We calculated the volume per atom and density of 12 crystals that contain tantalum using PBEsol+D3(BJ) as implemented in GPAW, and the results are collected in the following table. The column of mean atomic masses is derived from the formulas and is not a result of the calculations.

| crystal | structure | volume per atom (Å³) | density (g/cm³) | mean atomic mass (u) |
|---|---|---|---|---|
| TaN | rock salt | 10.2 | 15.79 | 97.48 |
| TaN | WC type | 10.4 | 15.53 | 97.48 |
| Ta2CN | P4/mmm | 10.5 | 15.34 | 96.98 |
| TaC | rock salt | 10.7 | 14.93 | 96.48 |
| Ta2N | CdI2 type | 12.9 | 16.12 | 125.30 |
| BaTaO3 | cubic perovskite | 13.3 | 9.12 | 73.26 |
| TaRu | P4/mmm | 15.1 | 15.50 | 141.01 |
| TaRu | CsCl type | 15.1 | 15.50 | 141.01 |
| Ta3Ru | Fm-3m | 15.9 | 16.86 | 160.98 |
| Ti3Ta | Fm-3m | 15.9 | 8.46 | 81.14 |
| TaW | Cmmm | 16.1 | 18.85 | 182.39 |
| TaS2 | CdI2 type | 17.4 | 7.80 | 81.69 |

The volume per atom ranges from 10.2 Å³ for TaN (rock salt) to 17.4 Å³ for TaS2. In this set of crystals, knowing the volume per atom gives little indication of the mean atomic mass. The 4 crystals that contain nitrogen have a mean volume per atom of 11.0 Å³, while the remaining ones average 14.9 Å³. Ti3Ta and TaW are almost equal in volume per atom, at 15.9 Å³ and 16.1 Å³, but their mean atomic masses of 81.14 u and 182.39 u are clearly distinct.